**Distance to the site's neighbours and change in volume per atom of point defects in crystals that contain silicon**

Below, the distance to the site's neighbours and change in volume per atom of 12 point defects in crystals that contain silicon are shown. These values were obtained from SevenNet-l3i5+D3(BJ) calculations in SevenNet 0.13.0.

| crystal | crystal structure | defect | mean distance to neighbours (Å) | change in volume (%) |
|---|---|---|---|---|
| Si3N4 | P6_3/m | O-doped, cell of 28 atoms | 1.81 | 0.2 |
| SnSiO4 | Cmmm | Cl-doped, cell of 24 atoms | 2.51 | 9.3 |
| Ge2SiN4 | I-42d | Ga-doped, cell of 28 atoms | 1.92 | 0.9 |
| Si2GeN4 | P2_1/m | 12.5% Sb | 1.98 | 3.9 |
| TiSi3O8 | Immm | N-doped, cell of 36 atoms | 1.79 | 1.2 |
| Zr3Si3N8 | R3 | 6.25% S | 2.44 | 4.0 |
| SrSi2 | P4_132 | 12.5% Ge | 2.47 | 1.6 |
| Y2SiGeO7 | Cm | F-doped, cell of 33 atoms | 1.75 | 0.9 |
| SiGeO4 | P2_1 | F-doped, cell of 24 atoms | 2.11 | 6.8 |
| SiC | Cmmm | N-doped, cell of 28 atoms | 1.35 | −0.9 |
| BaAl2Si2O8 | P-3 | Ga-doped, cell of 39 atoms | 1.83 | 1.6 |
| SiC2N4 | Pn-3m | Ge-doped, cell of 56 atoms | 1.66 | −9.0 |

The change in volume per atom ranges from −9.0 % for Ge-doped SiC2N4 to 9.3 % for Cl-doped SnSiO4. A tendency is seen between distance to the site's neighbours and change in volume per atom. Where the distance to the site's neighbours is larger, the change in volume per atom is mostly larger too. One exception is SrSi2 with 12.5% Ge compared with F-doped SiGeO4: SrSi2 with 12.5% Ge has the larger distance to the site's neighbours of the two (2.47 Å against 2.11 Å), yet its change in volume per atom is smaller (1.6 % against 6.8 %). Cl-doped SnSiO4 and SrSi2 with 12.5% Ge have nearly the same distance to the site's neighbours: 2.51 Å and 2.47 Å. Their change in volume per atom differs clearly, 9.3 % against 1.6 %. If only the 5 crystals that contain oxygen are taken, the mean change in volume per atom is 4.0 %. For the others, the mean is 0.1 %.